This table gives mean nearest-neighbour distance, density and Fermi velocity for 8 crystals of two elements. None of these values are measured. They come from rSCAN calculations carried out in GPAW 26.7.0. Unlike the other columns, the mean atomic mass follows from the chemical formula and needs no calculation.

```
crystal             mean nearest-neighbour distance (Å)  density (g/cm³)  mean atomic mass (u)  mean Fermi velocity (×10⁵ m/s)
PbBi (CsCl type)                                 3.4453           10.976                   208                            11.7
LuTl3 (Cu3Au type)                               3.3142           12.710                   197                             7.5
ZrOs (CsCl type)                                 2.8307           13.383                   141                             9.6
TaGa (Cmmm)                                      2.7546           12.693                   125                             6.1
VMo (CsCl type)                                  2.6472            8.540                    73                             6.7
CuPd (CsCl type)                                 2.5852           10.610                    85                             4.4
GaP (NiAs type)                                  2.5682            4.938                    50                             7.0
ScB2 (P6/mmm)                                    2.0487            3.688                    22                             6.3
```

The Fermi velocity and the mean nearest-neighbour distance tend to go together in this table: a higher Fermi velocity usually comes with a larger mean nearest-neighbour distance. Compare GaP with TaGa. Although GaP has the higher Fermi velocity (7.0 ×10⁵ m/s versus 6.1 ×10⁵ m/s), its mean nearest-neighbour distance of 2.5682 Å is smaller than the 2.7546 Å of TaGa. Of all the crystals listed, PbBi has the highest Fermi velocity, at 11.7 ×10⁵ m/s. The lowest value belongs to CuPd, at 4.4 ×10⁵ m/s.